### Minimum direct gap and formation energy across crystals that contain zinc

The following table gathers the minimum direct gap and formation energy of 10 crystals that contain zinc. All values come from calculations with PBEsol, carried out in GPAW. These calculations do not show whether each crystal here can be made, and a few of them exist only on paper.

| crystal | structure | minimum direct gap (eV) | formation energy (eV/atom) |
|---|---|---|---|
| Zn2CdTe2Se | P3m1 | 0.2 | −0.43 |
| Mg6ZnO7 | C2/m | 4.0 | −2.57 |
| MgZn2O3 | P-3m1 | 1.9 | −1.83 |
| Zn6TeS5 | P3m1 | 0.2 | −0.71 |
| Zn4HgSe2S3 | Cm | 0.2 | −0.62 |
| Zn3HgSe4 | Cm | 0.5 | −0.54 |
| ZnBeS2 | P6_3mc | 3.1 | −0.92 |
| ZnHgSnTe3 | Imm2 | 0.6 | −0.12 |
| ZnCdSi2O6 | Cm | 1.4 | −2.01 |
| Mg3ZnSi2O8 | Pmc2_1 | 4.2 | −2.64 |

In the table, ZnHgSnTe3 has the highest formation energy and Mg3ZnSi2O8 the lowest, with values of −0.12 eV/atom and −2.64 eV/atom respectively. We can see a general tendency here: where the minimum direct gap is larger, the formation energy is mostly lower. ZnHgSnTe3 is one case that doesn't fit. Its minimum direct gap of 0.6 eV is larger than the 0.2 eV of Zn6TeS5. Its formation energy of −0.12 eV/atom is higher than the −0.71 eV/atom of Zn6TeS5. The 4 crystals that contain oxygen have a mean formation energy of −2.26 eV/atom, while the remaining ones average −0.56 eV/atom.